This page gives calculated electron affinity and band gap for 10 films that contain antimony. The calculations were done in VASP at the r2SCAN+rVV10 level. The structures used here come from an earlier relaxation with PBEsol.

```json
[
  {"crystal": "AlIn2Sb2As(11-20)", "crystal structure": "P3m1", "film": "6.6 Å", "electron affinity (eV)": 4.6, "band gap (eV)": 0.420},
  {"crystal": "Al2SbP(11-20)", "crystal structure": "R3m", "film": "10.3 Å", "electron affinity (eV)": 4.6, "band gap (eV)": 0.597},
  {"crystal": "LiSbTe2(11-20)", "crystal structure": "P-3m1", "film": "8.5 Å", "electron affinity (eV)": 4.1, "band gap (eV)": 0.694},
  {"crystal": "K3Sb(0001)", "crystal structure": "P6_3/mmc", "film": "21.4 Å", "electron affinity (eV)": 1.7, "band gap (eV)": 0.759},
  {"crystal": "Ga4SbAsN2(11-20)", "crystal structure": "–", "film": "7 Å, Sb at the surface", "electron affinity (eV)": 4.1, "band gap (eV)": 0.763},
  {"crystal": "In2SbAs(110)", "crystal structure": "–", "film": "9 Å, As at the surface", "electron affinity (eV)": 4.1, "band gap (eV)": 0.886},
  {"crystal": "GaInSbP(11-20)", "crystal structure": "P3m1", "film": "8.4 Å", "electron affinity (eV)": 3.9, "band gap (eV)": 1.135},
  {"crystal": "InSb(110)", "crystal structure": "zinc blende", "film": "4.6 Å", "electron affinity (eV)": 3.7, "band gap (eV)": 1.279},
  {"crystal": "In2SbP(11-20)", "crystal structure": "P3m1", "film": "8.7 Å", "electron affinity (eV)": 3.8, "band gap (eV)": 1.374},
  {"crystal": "Ca2SbCl(11-20)", "crystal structure": "P3m1", "film": "11.4 Å", "electron affinity (eV)": 2.6, "band gap (eV)": 1.514}
]
```

The band gap ranges from 0.420 eV for AlIn2Sb2As(11-20) up to 1.514 eV for Ca2SbCl(11-20). There is a rough trend that the electron affinity is smaller where the band gap is larger. GaInSbP(11-20) and K3Sb(0001) do not follow this. The band gap of GaInSbP(11-20) is larger (1.135 eV versus 0.759 eV), but its electron affinity of 3.9 eV is larger than the 1.7 eV of K3Sb(0001).